**Calculated effective electron mass and mean nearest-neighbour distance of crystals of three elements**

Listed here are 18 crystals of three elements with their effective electron mass and mean nearest-neighbour distance. The values were calculated with PBE, using GPAW 26.7.0.

```
crystal           electron mass (mₑ)  mean nearest-neighbour distance (Å)
KCO2 (Pbam)                    1.469                                 1.66
Al2GaN3 (I4/mmm)               0.447                                 2.04
Ge3Sn3N8 (C2)                  0.110                                 1.91
Zr2GeO6 (C2)                   0.715                                 1.85
ZnSnP2 (I-42d)                 0.060                                 2.44
LiPSe2 (Cm)                    0.060                                 2.37
Cd2TeS (Cm)                    0.071                                 2.65
Li4Br3Cl (Pm-3m)               0.376                                 2.71
LuBO3 (R-3c)                   0.473                                 1.56
Zr3HfO8 (Amm2)                 0.855                                 2.07
NaMnBi (P4/nmm)                1.216                                 2.98
Na2PdC2 (P-3m1)                0.230                                 1.97
RbGeI3 (P2_1/m)                0.595                                 2.97
LiBiO3 (R-3)                   0.372                                 2.12
Lu3InO6 (Pm)                   0.361                                 2.16
MgZn5O6 (Cm)                   0.187                                 1.99
Si2SeS3 (C2)                   0.547                                 2.18
Si6GeC5 (P31m)                 0.322                                 1.95
```

Sorting the crystals by mean nearest-neighbour distance leaves the effective electron mass without any clear pattern. The mean nearest-neighbour distances of NaMnBi and RbGeI3, 2.98 Å and 2.97 Å, are nearly equal, whereas their effective electron masses, 1.216 mₑ and 0.595 mₑ, are distinctly apart.